**Computed density of states near the Fermi level and lattice parameter a in crystals of space group I4/mmm that contain phosphorus**

The table below lists the density of states near the Fermi level and lattice parameter a of 8 crystals of space group I4/mmm that contain phosphorus, all calculated with PBEsol in CP2K.

| crystal | DOS within 0.2 eV of the Fermi level (states/eV per atom) | a (Å) |
|---|---|---|
| SrPd2P2 | 0.37 | 4.2250 |
| Sr2Ti2P2OF2 | 0.40 | 3.9880 |
| CaRh2P2 | 0.54 | 3.9874 |
| BaRh2P2 | 0.59 | 3.9232 |
| SrRh2P2 | 0.48 | 3.9088 |
| KRh2P2 | 0.26 | 3.8924 |
| YNi2P2 | 0.30 | 3.8401 |
| Hf2TiP2O | 0.68 | 3.5534 |

The largest lattice parameter a in the table belongs to SrPd2P2 (4.2250 Å), and the smallest to Hf2TiP2O (3.5534 Å). Within this table, the lattice parameter a and the density of states near the Fermi level show no clear relation to each other. Down the group, the series CaRh2P2 3.9874 Å, SrRh2P2 3.9088 Å, BaRh2P2 3.9232 Å gives a lattice parameter a that changes direction along the way. The crystals SrRh2P2 and KRh2P2 have nearly the same lattice parameter a, 3.9088 Å and 3.8924 Å, yet their densities of states near the Fermi level differ clearly, at 0.48 states/eV per atom and 0.26 states/eV per atom.